# Crystals of the CsCl type: density of states near the Fermi level and Fermi velocity

The density of states near the Fermi level and Fermi velocity shown for these 11 crystals of the CsCl type come from PBE calculations run in Quantum ESPRESSO 7.5. Relaxation of the crystal structures was done first, with PBEsol. Mean atomic masses come from the chemical formulas, not from the calculations.

<table>
<tr><th>crystal</th><th>mean atomic mass (u)</th><th>DOS within 0.2 eV of the Fermi level (states/eV per atom)</th><th>mean Fermi velocity (×10⁵ m/s)</th></tr>
<tr><td>TiRu</td><td>74.47</td><td>0.25</td><td>7.3</td></tr>
<tr><td>MgAu</td><td>110.64</td><td>0.28</td><td>13.4</td></tr>
<tr><td>AlNi</td><td>42.84</td><td>0.41</td><td>7.4</td></tr>
<tr><td>MnZn</td><td>60.16</td><td>0.50</td><td>3.2</td></tr>
<tr><td>MgRh</td><td>63.61</td><td>0.60</td><td>6.2</td></tr>
<tr><td>AlRu</td><td>64.03</td><td>0.78</td><td>5.6</td></tr>
<tr><td>FeRh</td><td>79.38</td><td>0.95</td><td>3.1</td></tr>
<tr><td>MnAl</td><td>40.96</td><td>0.98</td><td>2.7</td></tr>
<tr><td>TiRh</td><td>75.39</td><td>1.37</td><td>3.5</td></tr>
<tr><td>CoRh</td><td>80.92</td><td>1.42</td><td>3.1</td></tr>
<tr><td>NbRu</td><td>96.99</td><td>1.54</td><td>3.4</td></tr>
</table>

The highest density of states near the Fermi level is found for NbRu and the lowest for TiRu, with 1.54 states/eV per atom and 0.25 states/eV per atom. A higher density of states near the Fermi level mostly goes with a lower Fermi velocity. NbRu runs against this: its density of states near the Fermi level is higher than that of MnAl (1.54 states/eV per atom against 0.98 states/eV per atom), yet its Fermi velocity is higher (3.4 ×10⁵ m/s against 2.7 ×10⁵ m/s).